Calculated volume per atom, density, bulk modulus and minimum optical phonon frequency of crystals of three elements

The table lists the volume per atom, density, bulk modulus and minimum optical phonon frequency of 16 crystals of three elements. All values were calculated with PBE in VASP 6.6.1.

```
crystal      structure  volume per atom (Å³)  density (g/cm³)  bulk modulus (GPa)  min. optical phonon at Γ (cm⁻¹)
TaNbN2            Pmm2                 10.94           11.454                 326                              202
MnAuSi    half-Heusler                 17.99            8.617                 109                              196
TaNbN2            Imm2                 10.94           11.458                 325                              189
Al2NiMo        Heusler                 13.75            6.300                 157                              177
NbAl2Ru3         P-3m1                 14.38            8.662                 221                              165
Sc5AlN6           C2/m                 11.06            4.201                 203                              159
GaInN2           P-4m2                 13.81            6.388                 142                              143
ScIn3N4          Pm-3m                 12.71            7.272                 167                              115
Mg2SeS           P-4m2                 24.90            2.661                  50                              103
LiAg2Sn        Heusler                 18.67            7.593                  60                               81
GaIn4As5          Imm2                 28.39            5.285                  50                               43
CdPb2Se3         P-3m1                 27.79            7.606                  51                               42
Rb2WCl6          Fm-3m                 29.48            3.552                  11                               38
RbAlO2          Pna2_1                 16.14            3.716                  62                               36
Mg4ZnS5           I4/m                 17.60            3.047                  77                               32
NbGaO4            Cmmm                 11.27            5.564                 178                              -69
```

TaNbN2 (Pmm2) has the highest bulk modulus here, 326 GPa. Rb2WCl6 has the lowest, 11 GPa. A higher bulk modulus usually means a smaller volume per atom in this table. The link is a tendency, not an exact one. NbAl2Ru3 and ScIn3N4 do not fit the tendency. NbAl2Ru3 has a higher bulk modulus (221 GPa, against 167 GPa for ScIn3N4). Its volume per atom is larger all the same (14.38 Å³, against 12.71 Å³).

In the phonon table, a negative frequency stands for an imaginary one. An imaginary frequency means that the structure is not stable in this form.